# Point defects in crystals that contain gallium: distance to the site's neighbours and change in volume per atom

This page collects calculated distance to the site's neighbours and change in volume per atom for 15 point defects in crystals that contain gallium. The calculations used r2SCAN in VASP.

| crystal | crystal structure | defect | mean distance to neighbours (Å) | change in volume (%) |
|---|---|---|---|---|
| Ga4In2SbAs5 | P3m1 | 6.67% Si | 2.4137 | −0.784 |
| GaMo3 | Pm-3n | Li-doped, cell of 32 atoms | 2.7431 | −0.426 |
| AlGa3Sb4 | P3m1 | Se-doped, cell of 32 atoms | 2.6297 | −0.308 |
| Al2Ga3As4P | R3m | 6.25% S | 2.4630 | −0.189 |
| GaSb | zinc blende | Se-doped, cell of 32 atoms | 2.6211 | 0.015 |
| GaCuSe2 | I-42d | 25% Mo | 2.4451 | 0.812 |
| GaAgO2 | R-3m | 14.3% Hg | 2.2419 | 1.495 |
| Al2GaN3 | Pmmm | Sc-doped, cell of 48 atoms | 2.1562 | 1.674 |
| ScAl2Ga3N6 | Cm | 16.7% C | 2.0604 | 2.043 |
| GaIn4As5 | Imm2 | 10% Sn | 2.7719 | 2.128 |
| Al4Ga2As3P3 | Pm | Sn-doped, cell of 24 atoms | 2.5833 | 2.252 |
| AlGa4As5 | I-4 | Pb-doped, cell of 40 atoms | 2.7324 | 2.473 |
| Al4GaSb4As | Cm | Pb-doped, cell of 30 atoms | 2.8973 | 2.524 |
| GaInSb2 | Cm | 16.7% Te | 2.8529 | 3.176 |
| Ga3AsN2 | P3m1 | Si-doped, cell of 24 atoms | 2.2778 | 4.868 |

The distance to the site's neighbours ranges from 2.0604 Å for ScAl2Ga3N6 with 16.7% C to 2.8973 Å for Pb-doped Al4GaSb4As. In these crystals, distance to the site's neighbours and change in volume per atom do not appear to be related in any clear way. Li-doped GaMo3 has a distance to the site's neighbours of 2.7431 Å and Pb-doped AlGa4As5 one of 2.7324 Å. Their change in volume per atom values, −0.426 % and 2.473 %, lie well apart.